**Transverse speed of sound, elastic constant C13 and mean nearest-neighbour distance of crystals of two elements**

The table below gives transverse speed of sound, elastic constant C13 and mean nearest-neighbour distance for 11 crystals of two elements, calculated with r2SCAN using VASP.

| crystal | transverse speed of sound (km/s) | C13 (GPa) | mean nearest-neighbour distance (Å) |
|---|---|---|---|
| SiC (P-6m2) | 7.54 | 26.23 | 1.77 |
| SeO3 (R-3c) | 5.14 | 98.57 | 1.81 |
| MoB3 (R-3m) | 6.32 | 161.56 | 1.87 |
| Si7C (P-4m2) | 5.59 | 70.53 | 2.22 |
| Y2O3 (P-3m1) | 3.07 | 101.60 | 2.27 |
| NiSi (P4/mmm) | 2.07 | 173.18 | 2.45 |
| HgS (P6_3mc) | 1.40 | 42.60 | 2.57 |
| Nb4W5 (P-3m1) | 2.55 | 191.17 | 2.75 |
| Zr3Pd5 (P4/mmm) | 2.29 | 113.70 | 2.80 |
| InAu2 (I4/mmm) | 0.94 | 96.55 | 2.82 |
| LaAg2 (P6/mmm) | 1.44 | 45.80 | 2.96 |

Across the table, a higher transverse speed of sound tends to go with a smaller mean nearest-neighbour distance. Nb4W5 and NiSi go against this tendency. Nb4W5 has the higher transverse speed of sound of the two (2.55 km/s against 2.07 km/s), yet its mean nearest-neighbour distance (2.75 Å) is larger than that of NiSi (2.45 Å). A further exception is Zr3Pd5. Its transverse speed of sound is higher than that of HgS (2.29 km/s against 1.40 km/s), but its mean nearest-neighbour distance is larger (2.80 Å against 2.57 Å). Of the crystals in the table, 3 contain silicon. Their transverse speed of sound averages 5.07 km/s, while the other crystals average 2.89 km/s.